We look at 9 crystals of space group Fmm2 that contain sulfur in this table. The columns hold the lattice parameter c and lattice parameter b. Every value was calculated with SIESTA using LDA.

| crystal | c (Å) | b (Å) |
|---|---|---|
| ZnAu2GeSe2S2 | 11.63 | 8.122 |
| Li2ZnGeSe2S2 | 11.34 | 7.717 |
| ZnCu2PbSe2S2 | 11.08 | 7.911 |
| ZnCu2SnSe2S2 | 11.05 | 7.821 |
| Zn2AlAgSe2S2 | 10.89 | 7.940 |
| ZnCu2GeSe2S2 | 10.82 | 7.696 |
| TiZnCu2Se2S2 | 10.67 | 7.701 |
| TiAg4Se2S2 | 10.63 | 8.647 |
| Pb2SeS3 | 8.66 | 8.664 |

Which crystal has the largest lattice parameter c? It is ZnAu2GeSe2S2, at 11.63 Å. The smallest belongs to Pb2SeS3, at 8.66 Å. Now compare lattice parameter b and lattice parameter c. In this table there is no clear relation between them.

Here is a simple series: ZnCu2GeSe2S2 10.82 Å, ZnCu2SnSe2S2 11.05 Å, ZnCu2PbSe2S2 11.08 Å. Going down the group, the lattice parameter c increases every time. Look at the 3 crystals that contain germanium. On average their lattice parameter c is 11.26 Å. For all the others it is 10.50 Å.